The table below lists the work function and density of states near the Fermi level of 11 films with (110) faces. All values were calculated with PBEsol in GPAW. The calculations were performed on crystal structures previously relaxed with LDA.

```
crystal              crystal structure                     film  work function (eV)  DOS within 0.2 eV of the Fermi level (states/eV per atom)
Ba2SrMg3Sc3Cd3(110)                  –   8 Å, Ba at the surface                2.88                                                      1.006
TiFe2Co3(110)                        –  12 Å, Ti at the surface                4.40                                                      0.917
CoNiSiSn(110)                     P4mm                    9.1 Å                4.60                                                      0.693
TiRu(110)                    CsCl type                   10.7 Å                4.58                                                      0.661
WAs(110)                        I4_1md                    4.7 Å                4.75                                                      0.585
InIrBi(110)               half-Heusler                    9.1 Å                4.36                                                      0.553
AlCo(110)                    CsCl type                   11.9 Å                4.97                                                      0.479
HfC(110)                     rock salt                    8.1 Å                3.75                                                      0.420
HgPd(110)                       P4/mmm                   12.7 Å                4.57                                                      0.287
Cu(110)                            fcc                    6.2 Å                4.45                                                      0.271
LiInO(110)                      P4/mmm                   10.4 Å                3.99                                                      0.144
```

In this table, the work function and the density of states near the Fermi level show no clear relation to each other. The density of states near the Fermi level ranges from 0.144 states/eV per atom for LiInO(110) to 1.006 states/eV per atom for Ba2SrMg3Sc3Cd3(110).